Table of mean nearest-neighbour distance, work function and density of states near the Fermi level for films that contain niobium

The table lists the mean nearest-neighbour distance, work function and density of states near the Fermi level of 19 films that contain niobium, calculated with PBEsol in the unnamed code.

```
crystal          crystal structure                     film  mean nearest-neighbour distance (Å)  work function (eV)  DOS within 0.2 eV of the Fermi level (states/eV per atom)
Ti2Nb2SO7(100)                   –   13 Å, S at the surface                                 1.97                 5.4                                                        0.5
NbTe2(010)                    C2/m                    3.6 Å                                 2.67                 5.0                                                        0.9
TaNb(010)                     Cmmm                   18.5 Å                                 2.80                 4.7                                                        1.3
NbWO4(100)                       –   10 Å, O at the surface                                 1.95                 4.6                                                        0.5
TiNbSi4(010)                  Amm2                    5.3 Å                                 2.48                 4.6                                                        0.7
Nb2Au3(110)                 I4/mmm                    4.1 Å                                 2.74                 4.5                                                        1.3
TaNb4Mo5(110)               P4/mmm                    4.5 Å                                 2.62                 4.5                                                        1.4
HfNb2(11-20)                 P-3m1                    9.4 Å                                 2.73                 4.5                                                        1.4
NbWCN(11-20)                  P3m1                    5.8 Å                                 2.08                 4.4                                                        0.6
NbPSe(100)                    Immm                    3.4 Å                                 2.41                 4.3                                                        0.8
Zr3Nb2C5(110)                    –   8 Å, Nb at the surface                                 2.21                 4.3                                                        0.5
TaNb2WO8(010)                 Cmm2                   10.5 Å                                 1.95                 4.2                                                        0.4
Nb2N(10-10)                  P-31m                    9.1 Å                                 2.09                 3.8                                                        0.7
HfTa2NbC4(010)                C2/m                    7.9 Å                                 2.15                 3.8                                                        0.4
TiTaNb2Ru4(010)                  –  12 Å, Ti at the surface                                 2.61                 3.7                                                        1.1
TiTaNb2C4(110)                P4mm                    8.8 Å                                 2.11                 3.7                                                        0.3
Ti3NbCN3(11-20)                R3m                    4.5 Å                                 2.05                 3.6                                                        0.5
Nb2N3(10-10)                 P-3m1                   10.4 Å                                 1.81                 3.5                                                        0.3
TiNbC(11-20)                  P3m1                    7.6 Å                                 2.06                 3.3                                                        0.8
```

TaNb(010) has the largest mean nearest-neighbour distance in the table, 2.80 Å, and Nb2N3(10-10) the smallest, 1.81 Å. On the whole, the density of states near the Fermi level is higher where the mean nearest-neighbour distance is larger. Compare Zr3Nb2C5(110) with TiNbC(11-20). The mean nearest-neighbour distance of Zr3Nb2C5(110) is larger (2.21 Å against 2.06 Å), while its density of states near the Fermi level is lower (0.5 states/eV per atom against 0.8 states/eV per atom).